For 12 crystals that contain iron, the mean nearest-neighbour distance, degree of spin polarisation near the Fermi level and net spin moment per atom were computed with CP2K using PBE. The values are collected in the table below.

```
crystal             mean nearest-neighbour distance (Å)  degree of spin polarisation (%)  net moment per atom (μB)
MnFeB (Fmmm)                                      2.159                             3.67                     1.149
Fe3Ge (P6_3/mmc)                                  2.518                            16.90                     1.672
FeCoB (Fmmm)                                      2.140                            32.47                     1.079
FePtB (Fmmm)                                      2.303                            44.96                     0.881
FePt (P4/mmm)                                     2.701                            46.05                     1.707
Fe2NiPt (I4/mmm)                                  2.624                            50.43                     1.685
LaFe2SbO6 (R32)                                   2.071                            51.14                     0.786
Fe2PdPt (I4/mmm)                                  2.693                            51.87                     1.715
FeNi3 (Cu3Au type)                                2.517                            58.09                     1.250
FeCoB2 (Pmn2_1)                                   1.960                            64.09                     0.292
Fe2CoAu (P4/mmm)                                  2.530                            68.33                     1.908
FeNi (CsCl type)                                  2.476                            79.09                     1.794
```

Within this set, FePt shows the largest mean nearest-neighbour distance and FeCoB2 the smallest. Broadly speaking, net spin moment per atom and mean nearest-neighbour distance move together: the crystals whose net spin moment per atom is larger mostly show a larger mean nearest-neighbour distance. A comparison of Fe2CoAu with FePt runs the other way. With 1.908 μB against 1.707 μB, the net spin moment per atom of Fe2CoAu is larger, while its mean nearest-neighbour distance, 2.530 Å against 2.701 Å, is smaller. In the case of FeNi and Fe2NiPt, the trend fails as well. With 1.794 μB, the net spin moment per atom of FeNi is larger than that of Fe2NiPt (1.685 μB), whereas the mean nearest-neighbour distance of FeNi, at 2.476 Å, is smaller than the 2.624 Å of Fe2NiPt.